For 12 films with (11-20) faces, the table gives the band gap and ionisation energy as calculated in VASP 6.6.1 at the PBE level.

\begin{tabular}{lrrrr}
\hline
crystal & crystal structure & film & band gap (eV) & ionisation energy (eV) \\
\hline
Mg2AsI(11-20) & R3m & 6.7 Å & 1.361 & 4.91 \\
ZnCdSe2(11-20) & R3m & 8.4 Å & 1.544 & 5.74 \\
ZnCd3Te2Se2(11-20) & P3m1 & 4.4 Å & 2.261 & 5.75 \\
MgTe(11-20) & wurtzite & 6.9 Å & 2.643 & 5.77 \\
Al3Ga2SbAs4(11-20) & R3m & 6.2 Å & 0.273 & 5.12 \\
Cd5Te4Se(11-20) & R3m & 6.9 Å & 1.426 & 5.36 \\
MgHgTeSe(11-20) & R3m & 9.0 Å & 1.405 & 5.50 \\
GaInSbAs(11-20) & P3m1 & 6.5 Å & 0.462 & 4.91 \\
AlGa2P3(11-20) & P3m1 & 3.9 Å & 2.017 & 5.74 \\
Mg2ZnCdS4(11-20) & P3m1 & 4.0 Å & 3.031 & 6.45 \\
AlInSbAs(11-20) & R3m & 6.6 Å & 0.357 & 4.94 \\
ZnHgSe2(11-20) & R3m & 8.5 Å & 1.030 & 5.59 \\
\hline
\end{tabular}

The 4 crystals that contain arsenic have a mean ionisation energy of 4.97 eV, the others a mean of 5.74 eV. There is a tendency for the ionisation energy to be higher when the band gap is larger. Mg2AsI(11-20) and Al3Ga2SbAs4(11-20) run counter to this tendency. The band gap of Mg2AsI(11-20) (1.361 eV) exceeds that of Al3Ga2SbAs4(11-20) (0.273 eV), whereas the ionisation energy of Mg2AsI(11-20) (4.91 eV) is lower than that of Al3Ga2SbAs4(11-20) (5.12 eV).